We calculated the work function and density of states near the Fermi level of 6 films with (111) faces with LDA, using PySCF 2.15.1. The values are collected below. The geometries used here were relaxed with PBEsol in a separate step.

\begin{tabular}{lrrrr}
\hline
crystal & crystal structure & film & work function (eV) & DOS within 0.2 eV of the Fermi level (states/eV per atom) \\
\hline
Pt(111) & fcc & 18.1 Å & 6.1 & 1.88 \\
Ni(111) & fcc & 10.0 Å & 5.3 & 1.74 \\
Ta(111) & – & 13 Å, Ta at the surface & 4.3 & 1.23 \\
Ta6Au(111) & – & 13 Å, Au at the surface & 5.0 & 1.15 \\
Fe3Ge(111) & Cu3Au type & 8.3 Å & 5.0 & 0.71 \\
Li3As(111) & Cu3Au type & 6.8 Å & 4.0 & 0.39 \\
\hline
\end{tabular}

Pt(111) has the largest work function, at 6.1 eV. Li3As(111) has the smallest, at 4.0 eV. The work function and the density of states near the Fermi level tend to rise together: where the work function is larger, the density of states near the Fermi level is usually higher. The tendency does not hold for Fe3Ge(111) and Ta(111). With a work function of 5.0 eV against 4.3 eV, Fe3Ge(111) still has a density of states near the Fermi level of 0.71 states/eV per atom, which is lower than the 1.23 states/eV per atom of Ta(111).